This table holds calculated lattice parameter a, maximum zone-centre phonon frequency without LO shift and minimum optical phonon frequency for 9 crystals of space group I-4m2 that contain sulfur. The method was PBE, run in GPAW.

| crystal | a (Å) | max. phonon at Γ, no LO shift (cm⁻¹) | min. optical phonon at Γ (cm⁻¹) |
|---|---|---|---|
| Zn3TeS2 | 4.032 | 292.95 | 60 |
| MgZn2Se2S | 4.035 | 329.02 | 65 |
| Zn2CdSe2S | 4.072 | 271.91 | 49 |
| Zn2HgSe2S | 4.084 | 266.38 | 30 |
| Zn3Te2S | 4.204 | 255.64 | 51 |
| RbZn2AsS | 4.499 | 319.18 | 35 |
| RbMg2AsS | 4.657 | 396.72 | 47 |
| RbCd2AsS | 4.694 | 285.88 | 22 |
| Sc2GeS4 | 5.255 | 309.39 | -38 |

The lattice parameter a ranges from 4.032 Å for Zn3TeS2 to 5.255 Å for Sc2GeS4. Crystals with a larger lattice parameter a tend to have a lower minimum optical phonon frequency. The rule is not strict. RbMg2AsS is an exception. Its lattice parameter a is larger than that of Zn2HgSe2S (4.657 Å against 4.084 Å). Yet its minimum optical phonon frequency is higher: 47 cm⁻¹ against 30 cm⁻¹. The mean lattice parameter a is 4.154 Å for the 6 crystals that contain zinc, and 4.869 Å for the rest.

In this table, a negative frequency stands for an imaginary one. An imaginary frequency means the structure is not stable in this form. Bear in mind that some of these crystals exist only on paper. Calculations of this kind cannot show which ones can be made.